For 14 crystals of space group P-6m2, the table gives the densities of states near the Fermi level as calculated with LDA in Quantum ESPRESSO. Before these calculations, the structures were relaxed with rev-vdW-DF2. The mean atomic mass is not a result of the calculations but follows directly from the formula.

| crystal | DOS within 0.2 eV of the Fermi level (states/eV per atom) | mean atomic mass (u) |
|---|---|---|
| WAsBr | 0.77 | 113 |
| ReMoS4 | 0.61 | 68 |
| ReWS4 | 0.62 | 83 |
| TaWSe4 | 0.44 | 113 |
| ZrWSn2S4 | 0.30 | 80 |
| ReWTe2S2 | 0.33 | 115 |
| NbFeSe4 | 0.73 | 77 |
| WPBr | 0.88 | 98 |
| GaBPN | 0.25 | 31 |
| ReMoSe4 | 0.62 | 100 |
| RuWP2Cl2 | 0.47 | 70 |
| ReMoTe4 | 0.68 | 132 |
| InBPN | 0.86 | 43 |
| NbMnSe4 | 0.85 | 77 |

The highest density of states near the Fermi level in the table belongs to WPBr, the lowest density of states near the Fermi level to GaBPN. Knowing the density of states near the Fermi level of a crystal here says little about its mean atomic mass. For ReMoS4 0.61 states/eV per atom, ReMoSe4 0.62 states/eV per atom, ReMoTe4 0.68 states/eV per atom, the density of states near the Fermi level increases each time the changing element is replaced by the one below it in the group. The mean density of states near the Fermi level is 0.46 states/eV per atom for the 4 crystals that contain sulfur and 0.66 states/eV per atom for the others.